### Minimum direct gap, density and volume per atom calculated for crystals of space group P6_422

In this example, 10 crystals of space group P6_422 are compared. Their minimum direct gap, density and volume per atom were calculated with PBEsol, using VASP. Unlike the other values, the mean atomic mass is not a calculated result. It is taken from the formula.

| crystal | minimum direct gap (eV) | density (g/cm³) | volume per atom (Å³) | mean atomic mass (u) |
|---|---|---|---|---|
| ZnTe | 0.451 | 6.37 | 25.1 | 96.49 |
| MgTe | 1.673 | 4.29 | 29.4 | 75.95 |
| SnO2 | 1.994 | 3.68 | 22.7 | 50.24 |
| ZnS | 1.703 | 4.66 | 17.4 | 48.72 |
| LuPO4 | 5.327 | 5.48 | 13.6 | 44.99 |
| CrSi2 | 0.527 | 5.17 | 11.6 | 36.06 |
| GeO2 | 3.274 | 3.53 | 16.4 | 34.88 |
| TiO2 | 3.471 | 2.24 | 19.7 | 26.62 |
| AlPO4 | 5.507 | 2.35 | 14.4 | 20.33 |
| SiO2 | 5.718 | 2.40 | 13.9 | 20.03 |

The lowest density in this set, 2.24 g/cm³, belongs to TiO2, and the highest density, 6.37 g/cm³, belongs to ZnTe. When the crystals are compared in pairs, the one with the higher mean atomic mass usually also has the higher density. Not all crystals follow the trend, as MgTe and LuPO4 show. The mean atomic mass is higher for MgTe (75.95 u versus 44.99 u), but the density of MgTe, 4.29 g/cm³, is lower than that of LuPO4, 5.48 g/cm³. Density is mean atomic mass divided by volume per atom. MgTe has the heavier atoms, but its volume per atom of 29.4 Å³ exceeds the 13.6 Å³ of LuPO4, and this makes MgTe the less dense crystal. A single element is replaced by the next one down its group in the series SiO2 2.40 g/cm³, GeO2 3.53 g/cm³, SnO2 3.68 g/cm³. At each step, the density rises. The 6 crystals that contain oxygen have a mean density of 3.28 g/cm³. For the others, a mean of 5.12 g/cm³ is found.